Calculated density, density of states near the Fermi level and volume per atom for crystals of two elements

For 9 crystals of two elements, the table gives the density, density of states near the Fermi level and volume per atom. These values come from calculations with MS-B86bl, carried out in VASP. The mean atomic mass comes straight from the formula and is not an outcome of the calculations.

```
crystal	mean atomic mass (u)	density (g/cm³)	DOS within 0.2 eV of the Fermi level (states/eV per atom)	volume per atom (Å³)
TiW (Fd-3m)	115.85	12.03	1.487	15.992
Al4W5 (P-3m1)	114.13	12.36	0.786	15.338
TaW (Fd-3m)	182.39	18.27	0.696	16.576
NbFe3 (Cu3Au type)	65.11	8.87	0.655	12.187
Ta4W5 (P-3m1)	182.56	18.38	0.610	16.495
PtSn2 (Pnnm)	144.17	10.43	0.467	22.959
WAs2 (C2/m)	111.23	10.99	0.367	16.800
V2O3 (R-3c)	29.98	4.84	0.352	10.293
Al3Cu4 (I4/mmm)	47.88	6.14	0.190	12.947
```

If we compare the density of states near the Fermi level with the density, we find that the two rise together for the most part. TiW does not fit this tendency: its density of states near the Fermi level is higher than that of Ta4W5 (1.487 states/eV per atom against 0.610 states/eV per atom), yet its density is lower (12.03 g/cm³ against 18.38 g/cm³). Likewise, when we compare NbFe3 with WAs2, NbFe3 has the higher density of states near the Fermi level of the two, at 0.655 states/eV per atom versus 0.367 states/eV per atom, whereas its density, 8.87 g/cm³, is lower than that of WAs2, which is 10.99 g/cm³. The density of states near the Fermi level spans from 0.190 states/eV per atom for Al3Cu4 up to 1.487 states/eV per atom for TiW. Among the crystals, 5 contain tungsten. Their mean density of states near the Fermi level is 0.789 states/eV per atom, whereas that of the others is 0.416 states/eV per atom.